### Calculated density of states near the Fermi level and Drude plasma energy of crystals that contain titanium

This section reports the density of states near the Fermi level and Drude plasma energy of 12 crystals that contain titanium. The values were computed at the PBEsol level using the unnamed code.

| crystal | DOS within 0.2 eV of the Fermi level (states/eV per atom) | Drude plasma energy (eV) |
|---|---|---|
| Ti2Zn (P6_3/mmc) | 1.68 | 3.5 |
| Ti2CuRh (P4/mmm) | 1.17 | 4.1 |
| Ti2AlRu (P4/mmm) | 0.97 | 3.6 |
| Ti3CdN (Pm-3m) | 0.82 | 2.9 |
| TiAlWMo (P4mm) | 0.57 | 3.2 |
| TiAl2Ni (P4/mmm) | 0.51 | 4.3 |
| HfTiN (Pmn2_1) | 0.45 | 3.7 |
| TiAlC2 (R-3m) | 0.44 | 5.7 |
| TiMoGe4 (P4/mmm) | 0.38 | 4.3 |
| TiVSi4 (F222) | 0.33 | 3.8 |
| HfTiWC3 (P3m1) | 0.26 | 4.3 |
| TiWN2 (P-6m2) | 0.22 | 1.9 |

The density of states near the Fermi level ranges from 0.22 states/eV per atom for TiWN2 to 1.68 states/eV per atom for Ti2Zn. The density of states near the Fermi level does not follow the Drude plasma energy in any evident way. The 3 crystals that contain tungsten have a mean density of states near the Fermi level of 0.35 states/eV per atom. For the others, the mean is 0.75 states/eV per atom.